Mean nearest-neighbour distance, Young's modulus and bulk modulus of crystals of space group Pm

This table covers 12 crystals of space group Pm. It shows mean nearest-neighbour distance, Young's modulus and bulk modulus. Each value is a MACE-MPA-0 result from MACE 0.3.16.

| crystal | mean nearest-neighbour distance (Å) | Young's modulus (GPa) | bulk modulus (GPa) |
|---|---|---|---|
| MgHfFe2Re2 | 2.645 | 180 | 165.2 |
| Hf2TiTaO8 | 2.014 | 147 | 151.6 |
| Nb3WC2N2 | 2.182 | 325 | 337.3 |
| NiPt7Si5Ge3 | 2.428 | 158 | 170.2 |
| Zr6HfTaSi8 | 2.573 | 256 | 156.1 |
| Pd3PtSiGe3 | 2.491 | 119 | 123.6 |
| PdPt3Si3Ge | 2.449 | 162 | 169.0 |
| CoPd2PtGe4 | 2.449 | 133 | 134.5 |
| AlGa5Sb3N3 | 2.177 | 29 | 23.1 |
| Ni7IrSi6Ge2 | 2.315 | 183 | 158.8 |
| Ti3CoSi4 | 2.432 | 184 | 145.4 |
| AlGa2InBi2As2 | 2.593 | 49 | 44.1 |

No clear link between bulk modulus and mean nearest-neighbour distance appears here.